Silicon vacancies: outward shift of the neighbours, maximum shift of a host atom and defect formation energy

Listed below are 20 silicon vacancies with their outward shift of the neighbours, maximum shift of a host atom and defect formation energy, each worked out in GPAW with PBE.

| crystal | crystal structure | defect | mean outward shift of neighbours (Å) | max. shift of a host atom (Å) | defect formation energy (eV) |
|---|---|---|---|---|---|
| SiGeO4 | C222_1 | Si vacancy, cell of 23 atoms | -0.242 | 0.54 | 14.37 |
| SiGe3O8 | P2/m | Si vacancy, cell of 47 atoms | 0.167 | 0.25 | 13.32 |
| ZrHfSi2O8 | I-4 | Si vacancy (site 1 of 2), cell of 23 atoms | 0.212 | 0.22 | 13.25 |
| Si3N4 | Fd-3m | Si vacancy (4-fold site), cell of 27 atoms | 0.312 | 0.32 | 9.10 |
| SiC | P6_3mc | Si vacancy (site 1 of 2), cell of 31 atoms | 0.224 | 0.26 | 6.36 |
| VWSi2C4 | P3m1 | Si vacancy (site 2 of 2), cell of 31 atoms | 0.230 | 0.47 | 3.83 |
| Si | diamond | Si vacancy, cell of 31 atoms | -0.110 | 0.11 | 3.74 |
| Si11Ge | P3m1 | Si vacancy (site 9 of 11), cell of 35 atoms | -0.236 | 0.53 | 3.46 |
| Si13Ge3 | Cm | Si vacancy (site 11 of 13), cell of 31 atoms | 0.194 | 0.83 | 2.73 |
| W3MoSi8 | Pmmm | Si vacancy (next to 2 Mo, 5 Si and 3 W), cell of 23 atoms | -0.022 | 0.12 | 2.68 |
| Si5Ge6Sn | Cm | Si vacancy (site 2 of 5), cell of 35 atoms | -0.108 | 0.26 | 2.57 |
| SiGe2 | P3m1 | Si vacancy (site 4 of 4), cell of 35 atoms | -0.233 | 0.33 | 2.45 |
| SiGe4 | C2/m | Si vacancy, cell of 29 atoms | -0.279 | 0.36 | 2.41 |
| Si3Ge2 | R3m | Si vacancy (site 6 of 6), cell of 39 atoms | -0.110 | 0.35 | 2.29 |
| Si2Ge | C2/m | Si vacancy (site 3 of 4), cell of 23 atoms | -0.125 | 0.49 | 2.24 |
| Co3IrSi4 | R3 | Si vacancy (next to 5 Co, 2 Ir and 6 Si), cell of 31 atoms | -0.025 | 0.16 | 1.97 |
| Si6SnC | R3m | Si vacancy (next to 3 Si and 1 Sn), cell of 31 atoms | -0.296 | 0.87 | 1.15 |
| Si3GeC2 | Pmm2 | Si vacancy (site 3 of 4), cell of 23 atoms | 0.307 | 0.41 | 0.25 |
| Si5Ge2C3 | Cm | Si vacancy (site 5 of 5), cell of 29 atoms | 0.036 | 1.83 | -0.10 |
| Si4GeSnC4 | P3m1 | Si vacancy (site 1 of 4), cell of 29 atoms | 0.038 | 0.36 | -1.65 |

In this table, the outward shift of the neighbours and the maximum shift of a host atom show no clear relation to each other. Of all the crystals in the table, the Si vacancy in Si3N4 has the largest outward shift of the neighbours at 0.312 Å, while the Si vacancy in Si6SnC has the smallest outward shift of the neighbours at -0.296 Å.